**Calculated mean nearest-neighbour distance and minimum direct gap of crystals of space group Cmmm that contain fluorine**

We calculated the mean nearest-neighbour distance and minimum direct gap of 11 crystals of space group Cmmm that contain fluorine with PBE in CP2K, and the table summarizes the results.

```
crystal,mean nearest-neighbour distance (Å),minimum direct gap (eV)
CaCdF4,2.26,4.5
YSc2F9,2.05,6.2
Sr2OF2,2.49,3.0
LuSc2F9,2.04,5.6
CaZnF4,2.10,4.9
Sc2InF9,2.04,5.4
Sc2BiF9,2.06,4.8
Ca3ZnF8,2.17,5.6
CaHgF4,2.30,2.5
NaAsF4,2.10,3.3
LaSc2F9,2.07,5.9
```

Crystals with a larger minimum direct gap mostly have a smaller mean nearest-neighbour distance, though this is a tendency and not a strict rule. The trend does not hold for Ca3ZnF8 and Sc2BiF9. The minimum direct gap is 5.6 eV for Ca3ZnF8 and 4.8 eV for Sc2BiF9, while the mean nearest-neighbour distance is 2.17 Å and 2.06 Å respectively, so the mean nearest-neighbour distance of Ca3ZnF8 is larger. Another exception is found for LaSc2F9 and Sc2InF9. With 5.9 eV, LaSc2F9 has a larger minimum direct gap than Sc2InF9 with 5.4 eV, while the mean nearest-neighbour distance of LaSc2F9 (2.07 Å) is larger than that of Sc2InF9 (2.04 Å). The series CaZnF4 2.10 Å, CaCdF4 2.26 Å, CaHgF4 2.30 Å replaces one element by the next one down its group each time. The mean nearest-neighbour distance goes up at each step.